Calculations with PBE in VASP 6.6.1 gave the maximum atomic spin moment, gap between filled and empty levels and maximum shift of a host atom of 19 point defects in crystals that contain fluorine shown in the table.

```json
[
  {"crystal": "BaCoF4", "crystal structure": "Cmc2_1", "defect": "Cu interstitial, cell of 25 atoms", "max. spin moment of an atom (μB)": 2.62, "gap between filled and empty levels (eV)": 0.09, "max. shift of a host atom (Å)": 1.233},
  {"crystal": "KNaBr2F8", "crystal structure": "I422", "defect": "Li interstitial, cell of 25 atoms", "max. spin moment of an atom (μB)": 0.44, "gap between filled and empty levels (eV)": 0.90, "max. shift of a host atom (Å)": 1.186},
  {"crystal": "KH3F4", "crystal structure": "R-3c", "defect": "K vacancy, cell of 31 atoms", "max. spin moment of an atom (μB)": 0.08, "gap between filled and empty levels (eV)": 0.00, "max. shift of a host atom (Å)": 0.442},
  {"crystal": "RbBe2BO3F2", "crystal structure": "R32", "defect": "Be vacancy, cell of 35 atoms", "max. spin moment of an atom (μB)": 0.32, "gap between filled and empty levels (eV)": 0.06, "max. shift of a host atom (Å)": 0.366},
  {"crystal": "LiPF6", "crystal structure": "R-3", "defect": "Li interstitial, +3% biaxial strain in the (0001) plane, cell of 33 atoms", "max. spin moment of an atom (μB)": 0.36, "gap between filled and empty levels (eV)": 0.81, "max. shift of a host atom (Å)": 0.281},
  {"crystal": "H4NF", "crystal structure": "P6_3mc", "defect": "H vacancy (site 1 of 2), cell of 35 atoms", "max. spin moment of an atom (μB)": 0.59, "gap between filled and empty levels (eV)": 1.90, "max. shift of a host atom (Å)": 0.264},
  {"crystal": "Na5AgF6", "crystal structure": "P2/m", "defect": "Na vacancy (site 3 of 3), cell of 23 atoms", "max. spin moment of an atom (μB)": 0.31, "gap between filled and empty levels (eV)": 0.00, "max. shift of a host atom (Å)": 0.261},
  {"crystal": "VF2", "crystal structure": "P4_2/mnm", "defect": "V vacancy, cell of 23 atoms", "max. spin moment of an atom (μB)": 2.63, "gap between filled and empty levels (eV)": 0.00, "max. shift of a host atom (Å)": 0.260},
  {"crystal": "AlF3", "crystal structure": "R-3c", "defect": "Al vacancy, cell of 31 atoms", "max. spin moment of an atom (μB)": 0.39, "gap between filled and empty levels (eV)": 0.16, "max. shift of a host atom (Å)": 0.244},
  {"crystal": "CdSnF6", "crystal structure": "R-3", "defect": "Cd vacancy, cell of 31 atoms", "max. spin moment of an atom (μB)": 0.19, "gap between filled and empty levels (eV)": 0.00, "max. shift of a host atom (Å)": 0.233},
  {"crystal": "CdF2", "crystal structure": "fluorite", "defect": "Cd vacancy, cell of 23 atoms", "max. spin moment of an atom (μB)": 0.14, "gap between filled and empty levels (eV)": 0.00, "max. shift of a host atom (Å)": 0.211},
  {"crystal": "MgF2", "crystal structure": "P4_2/mnm", "defect": "Mg vacancy, cell of 23 atoms", "max. spin moment of an atom (μB)": 0.36, "gap between filled and empty levels (eV)": 0.00, "max. shift of a host atom (Å)": 0.196},
  {"crystal": "Ba2Zr2N3F3", "crystal structure": "P-4m2", "defect": "N vacancy (6-fold site), cell of 29 atoms", "max. spin moment of an atom (μB)": 0.26, "gap between filled and empty levels (eV)": 0.00, "max. shift of a host atom (Å)": 0.166},
  {"crystal": "RhF3", "crystal structure": "R-3c", "defect": "Rh vacancy, cell of 31 atoms", "max. spin moment of an atom (μB)": 0.59, "gap between filled and empty levels (eV)": 0.05, "max. shift of a host atom (Å)": 0.140},
  {"crystal": "CsBe2BO3F2", "crystal structure": "R32", "defect": "B vacancy, cell of 35 atoms", "max. spin moment of an atom (μB)": 0.71, "gap between filled and empty levels (eV)": 0.00, "max. shift of a host atom (Å)": 0.130},
  {"crystal": "MgMnF4", "crystal structure": "Cmmm", "defect": "Mg-on-Mn antisite, cell of 24 atoms", "max. spin moment of an atom (μB)": 4.58, "gap between filled and empty levels (eV)": 2.56, "max. shift of a host atom (Å)": 0.108},
  {"crystal": "LiF", "crystal structure": "rock salt", "defect": "Li vacancy, cell of 31 atoms", "max. spin moment of an atom (μB)": 0.08, "gap between filled and empty levels (eV)": 0.00, "max. shift of a host atom (Å)": 0.096},
  {"crystal": "MnCoF4", "crystal structure": "Cmm2", "defect": "Mn-on-Co antisite, cell of 24 atoms", "max. spin moment of an atom (μB)": 4.55, "gap between filled and empty levels (eV)": 0.32, "max. shift of a host atom (Å)": 0.048},
  {"crystal": "CaF2", "crystal structure": "fluorite", "defect": "F vacancy, cell of 23 atoms", "max. spin moment of an atom (μB)": 0.04, "gap between filled and empty levels (eV)": 0.60, "max. shift of a host atom (Å)": 0.023}
]
```

No clear dependence of maximum shift of a host atom on gap between filled and empty levels is apparent in these data. Among the crystals listed, maximum shift of a host atom is largest for the Cu interstitial in BaCoF4 and smallest for the F vacancy in CaF2, with 1.233 Å and 0.023 Å respectively.